Crystals of space group P-3m1: elastic constant C11, maximum zone-centre phonon frequency without LO shift, elastic constant C44 and minimum optical phonon frequency

Here 12 crystals of space group P-3m1 appear with their elastic constant C11, maximum zone-centre phonon frequency without LO shift, elastic constant C44 and minimum optical phonon frequency, each computed with MACE-MPA-0 using MACE 0.3.16.

```
crystal      C11 (GPa)  max. phonon at Γ, no LO shift (cm⁻¹)  C44 (GPa)  min. optical phonon at Γ (cm⁻¹)
WMo3N4             709                                615.98     202.82                             95.7
LuSc2N3            408                                655.81     157.54                            140.5
ScInN2             341                                575.19      92.32                             71.0
Co5Cu              343                                242.03      76.34                             69.2
Mn3Ga2Co6Sn        316                                245.01      72.62                             86.7
Ti4In2CN           260                                528.90      71.41                             62.8
NiCu3Ir2           363                                231.35      68.16                             52.8
Ba3ZrPb2O9         199                                700.84      67.61                            -94.6
ScInAg2O4          164                                588.35      13.20                             34.0
HfAg2PbO4          140                                501.03       4.37                             11.4
SnSiO4             115                               1086.65       3.58                           -234.0
CoPt2Si6           167                                354.81       2.68                             20.5
```

The elastic constant C11 and the maximum zone-centre phonon frequency without LO shift show no clear relation in this table. The 3 crystals that contain cobalt have a mean maximum zone-centre phonon frequency without LO shift of 280.62 cm⁻¹, the others one of 609.34 cm⁻¹. The table lists imaginary frequencies as negative numbers. Any negative value therefore tells us that the structure is unstable as given.